This table holds calculated values of the work function, surface energy and density of states near the Fermi level for 9 films that contain niobium, obtained with PBE in CP2K.

| crystal | crystal structure | film | work function (eV) | surface energy (J/m²) | DOS within 0.2 eV of the Fermi level (states/eV per atom) |
|---|---|---|---|---|---|
| TaNbMo2(110) | Heusler | 9.0 Å | 4.49 | 2.608 | 0.924 |
| NbSiAs(100) | P4/nmm | 3.5 Å | 4.38 | 1.771 | 0.808 |
| TaNbGa6(010) | C2/m | 9.6 Å | 4.31 | 1.389 | 0.458 |
| NbPdSi(001) | Pnma | 11.2 Å | 4.30 | 2.184 | 0.694 |
| NbGe2(001) | I4/mmm | 12.7 Å | 4.28 | 1.074 | 0.355 |
| TaNb2P3(11-20) | P-6m2 | 10.0 Å | 4.15 | 2.414 | 0.521 |
| ZrNbN2(11-20) | P-6m2 | 7.7 Å | 3.74 | 2.374 | 0.662 |
| TaNbC2(110) | P4/mmm | 11.1 Å | 3.72 | 1.590 | 0.353 |
| TiNbInC(11-20) | P-6m2 | 7.9 Å | 3.60 | 2.139 | 0.553 |

The density of states near the Fermi level is highest for TaNbMo2(110), at 0.924 states/eV per atom, and lowest for TaNbC2(110), at 0.353 states/eV per atom. The density of states near the Fermi level and the surface energy largely go together: a higher density of states near the Fermi level usually comes with a higher surface energy. Compared with TaNb2P3(11-20), NbSiAs(100) has a higher density of states near the Fermi level, 0.808 states/eV per atom against 0.521 states/eV per atom, but a surface energy that is lower, 1.771 J/m² against 2.414 J/m².